Computed mean nearest-neighbour distance and bulk modulus for elemental crystals

For 8 elemental crystals, the mean nearest-neighbour distance and bulk modulus given here were obtained from r2SCAN+D3(BJ) calculations carried out with the unnamed plane-wave code.

| crystal | mean nearest-neighbour distance (Å) | bulk modulus (GPa) |
|---|---|---|
| Nb (bcc) | 2.842 | 182.56 |
| Te (Pm-3m) | 3.167 | 57.21 |
| Ta (bcc) | 2.851 | 207.80 |
| Te (P3_121) | 2.843 | 22.16 |
| Au (fcc) | 2.898 | 166.60 |
| Se (P3_121) | 2.383 | 19.20 |
| Pt (fcc) | 2.773 | 286.71 |
| Mo (bcc) | 2.716 | 281.44 |

No consistent pattern links the mean nearest-neighbour distance to the bulk modulus among the crystals listed. Ta and Te (P3_121) have nearly the same mean nearest-neighbour distance, 2.851 Å and 2.843 Å, but clearly different values of the bulk modulus, 207.80 GPa and 22.16 GPa. The mean nearest-neighbour distance is largest for Te (Pm-3m), at 3.167 Å, and smallest for Se, at 2.383 Å.